For 13 films with (11-20) faces, the ionisation energy, mean nearest-neighbour distance, minimum direct gap and electron affinity given here come from r2SCAN+D3(BJ)-ATM calculations run in the unnamed plane-wave code.

```
crystal            crystal structure    film  ionisation energy (eV)  mean nearest-neighbour distance (Å)  minimum direct gap (eV)  electron affinity (eV)
GaInF6(11-20)                    R-3   7.8 Å                   10.07                               1.8737                     4.32                    5.76
RbBrO3(11-20)                    R3m   9.2 Å                    6.95                               1.9212                     4.67                    2.28
Y2O3(11-20)                    P-3m1  11.0 Å                    4.44                               2.1996                     3.34                    1.17
Ga2SbAs(11-20)                  P3m1   4.2 Å                    5.50                               2.4440                     1.75                    3.75
AlGaInP3(11-20)                 P3m1   9.9 Å                    5.61                               2.3670                     1.62                    4.24
Li2TaNbO6(11-20)                 R-3   7.7 Å                    7.21                               1.9149                     3.25                    4.00
MgZnO2(11-20)                   R-3m   4.5 Å                    4.54                               2.0434                     0.58                    4.05
LaYO3(11-20)                   P-3m1   7.5 Å                    4.24                               2.2245                     3.26                    1.06
Zr2AuIrSn2(11-20)                R3m   4.5 Å                    4.17                               2.6334                     0.27                    3.91
Al3InBAs5(11-20)                 R3m   5.9 Å                    4.84                               2.3136                     0.30                    4.55
Sc3AlN4(11-20)                  R-3m   6.2 Å                    3.80                               1.9959                     1.85                    2.30
KSrCO3F(11-20)                 P-6m2  13.1 Å                    5.76                               1.8193                     4.30                    1.46
In4CdSb4S(11-20)                 R3m   6.8 Å                    4.93                               2.7183                     0.85                    4.27
```

Where the mean nearest-neighbour distance is larger, the minimum direct gap is mostly smaller. Ga2SbAs(11-20) and MgZnO2(11-20) go against this tendency: Ga2SbAs(11-20) has the larger mean nearest-neighbour distance (2.4440 Å against 2.0434 Å), yet its minimum direct gap is larger (1.75 eV against 0.58 eV). The mean nearest-neighbour distances span 1.8193 Å (KSrCO3F(11-20)) to 2.7183 Å (In4CdSb4S(11-20)).